Table of mean nearest-neighbour distance and density for crystals of space group Immm that contain copper

This table covers 10 crystals of space group Immm that contain copper. Its columns give the mean nearest-neighbour distance and density. The numbers come from PET-OMAD-S calculations run in UPET. The average atomic mass is given for reference. It follows from the formula of each crystal.

\begin{tabular}{lrrr}
\hline
crystal & mean nearest-neighbour distance (Å) & mean atomic mass (u) & density (g/cm³) \\
\hline
Ca2CuO3 & 2.035 & 31.95 & 4.3 \\
Al2Cu & 2.663 & 39.17 & 4.6 \\
Sr2CuO3 & 2.118 & 47.80 & 5.6 \\
YAl6Cu6 & 2.570 & 48.62 & 5.7 \\
Ba2CuO3 & 2.182 & 64.37 & 6.4 \\
Cd2CuO3 & 2.027 & 56.06 & 7.8 \\
CuAg3Sn2 & 2.757 & 104.10 & 9.2 \\
NiCu2 & 2.480 & 61.93 & 9.4 \\
CuAu3Sn2 & 2.725 & 148.65 & 13.2 \\
Cu2Pt & 2.578 & 107.39 & 14.1 \\
\hline
\end{tabular}

- Which crystal has the highest density? The answer is Cu2Pt, with 14.1 g/cm³. The lowest density is found for Ca2CuO3, with 4.3 g/cm³.
- A pattern appears when we sort by mean atomic mass. As the mean atomic mass becomes higher, the density mostly becomes higher. Some crystals may break the pattern.
- Not every crystal follows this trend. Compare Ba2CuO3 with Cd2CuO3. Ba2CuO3 has the higher mean atomic mass of the two, 64.37 u against 56.06 u. Yet its density is lower, 6.4 g/cm³ against 7.8 g/cm³.
- Why is Ba2CuO3 less dense than Cd2CuO3? Its atoms are heavier, so that is not the answer. The answer is space. Each atom of Ba2CuO3 has 16.69 Å³, while each atom of Cd2CuO3 has 11.96 Å³. Density is mean atomic mass over volume per atom, and here the volume wins.
- In Ca2CuO3 4.3 g/cm³, Sr2CuO3 5.6 g/cm³, Ba2CuO3 6.4 g/cm³, the other elements stay the same. Only one element moves down a group. The density goes up at every step of this series.